**Table of net spin moment per atom and mean nearest-neighbour distance for crystals that contain nickel**

Calculations with PBE in VASP 6.6.1 provide the net spin moment per atom and mean nearest-neighbour distance of 16 crystals that contain nickel, which are given in the table below. The mean atomic mass is not a result of the calculations. It follows directly from the chemical formula.

| crystal | structure | net moment per atom (μB) | mean atomic mass (u) | mean nearest-neighbour distance (Å) |
|---|---|---|---|---|
| Al2CoNi | Pm | 0.1 | 42.9 | 2.4782 |
| NiBiO3 | R3c | 0.1 | 63.1 | 2.0482 |
| Co2NiSn2S2 | C2/m | 0.2 | 68.3 | 2.3273 |
| In2CoNi | P4/mmm | 0.2 | 86.8 | 2.7252 |
| CaNiF3 | cubic perovskite | 0.2 | 31.2 | 2.2282 |
| Ca2Ni3O5 | Immm | 0.3 | 33.6 | 2.0251 |
| Ni3Cu | Cmmm | 0.4 | 59.9 | 2.4330 |
| CoNi3Pt4 | P4mm | 0.7 | 126.9 | 2.5954 |
| Co2Ni2CuPd3 | Pmm2 | 0.7 | 77.3 | 2.5384 |
| MnFe2NiB2 | Fmm2 | 1.0 | 41.2 | 2.1496 |
| CoNi2O3 | P-3m1 | 1.1 | 37.4 | 2.1117 |
| FeNi2Ir | P-3m1 | 1.1 | 91.4 | 2.5378 |
| MnFe2CoNi8 | Pmm2 | 1.3 | 57.9 | 2.4868 |
| Fe3Ni3Pt2 | Pmmm | 1.4 | 91.7 | 2.6026 |
| Fe3Ni2Pt | C2/m | 1.6 | 80.0 | 2.5283 |
| Fe2CoNi | Cmmm | 1.8 | 57.3 | 2.5117 |

Of the crystals listed, In2CoNi has the largest mean nearest-neighbour distance, 2.7252 Å, and Ca2Ni3O5 the smallest, 2.0251 Å. On the whole, the crystals with the larger mean nearest-neighbour distance are also those with the higher mean atomic mass. Not every pair follows this pattern. For Al2CoNi the mean nearest-neighbour distance is 2.4782 Å and for NiBiO3 it is 2.0482 Å, so Al2CoNi has the larger mean nearest-neighbour distance, yet the mean atomic mass of Al2CoNi, 42.9 u, is lower than the 63.1 u of NiBiO3.